**Crystals that contain indium, with calculated mean nearest-neighbour distance, density and formation energy**

Calculations with r2SCAN in the unnamed plane-wave code gave the mean nearest-neighbour distance, density and formation energy shown here. The table contains 12 crystals that contain indium. No calculation was needed for the mean atomic mass. The formula determines it.

| crystal | structure | mean atomic mass (u) | mean nearest-neighbour distance (Å) | density (g/cm³) | formation energy (eV/atom) |
|---|---|---|---|---|---|
| GaInSbAs | P3m1 | 95 | 2.60 | 5.51 | -0.2904 |
| Ga2In4As3P3 | Cm | 76 | 2.48 | 5.05 | -0.3925 |
| In3Ag | P6_3/mmc | 113 | 2.89 | 6.98 | 0.0575 |
| In2AsP | R3m | 84 | 2.58 | 5.14 | -0.3795 |
| InS | wurtzite | 73 | 2.64 | 4.41 | -0.4142 |
| In5SbAs3P | R3m | 95 | 2.64 | 5.41 | -0.3303 |
| AlInTe2 | I4/mcm | 99 | 2.83 | 5.27 | -0.4683 |
| In3SbAsP | Pmm2 | 95 | 2.63 | 5.35 | -0.3110 |
| In4BiSbP2 | Cm | 106 | 2.64 | 5.70 | -0.1868 |
| InCuSn | Amm2 | 99 | 2.84 | 7.96 | 0.1109 |
| ZnGaIn3CdO8 | R3m | 51 | 2.06 | 6.72 | -1.7475 |
| In4Au | I4/mmm | 131 | 3.11 | 9.09 | -0.0602 |

The mean atomic mass and the mean nearest-neighbour distance tend to rise together. Where the mean atomic mass is higher, the mean nearest-neighbour distance is mostly larger too. GaInSbAs and InS go against this tendency. GaInSbAs has the higher mean atomic mass of the two (95 u against 73 u). Yet its mean nearest-neighbour distance is smaller (2.60 Å against 2.64 Å). Among these crystals, the mean nearest-neighbour distance is largest for In4Au (3.11 Å). It is smallest for ZnGaIn3CdO8 (2.06 Å).